Computed electron affinity, ionisation energy and band gap, films that contain hafnium

This table holds electron affinity, ionisation energy and band gap of 6 films that contain hafnium, all worked out by calculation in SIESTA with vdW-DF-cx. The structures had been relaxed beforehand with PBEsol.

```
crystal            crystal structure                     film  electron affinity (eV)  ionisation energy (eV)  band gap (eV)
Hf2TiSi3C6(11-20)                  –  10 Å, Ti at the surface                    3.31                     3.9          0.542
HfSiC2(11-20)                      –  10 Å, Hf at the surface                    2.74                     3.5          0.784
HfSiO4(110)                    F-43m                    8.7 Å                    4.85                     5.7          0.825
HfO2(100)                   P4_2/nmc                    5.3 Å                    1.91                     4.5          2.608
HfTiO4(010)                 P2_12_12                    7.6 Å                    3.73                     6.3          2.609
ZrHfO4(110)                   I4_1/a                    7.1 Å                    2.25                     5.7          3.496
```

As a rule, though with exceptions, a crystal with a higher ionisation energy here also has a larger band gap. Not every pair follows the tendency. Hf2TiSi3C6(11-20) has a higher ionisation energy than HfSiC2(11-20) (3.9 eV and 3.5 eV), but its band gap is smaller (0.542 eV and 0.784 eV).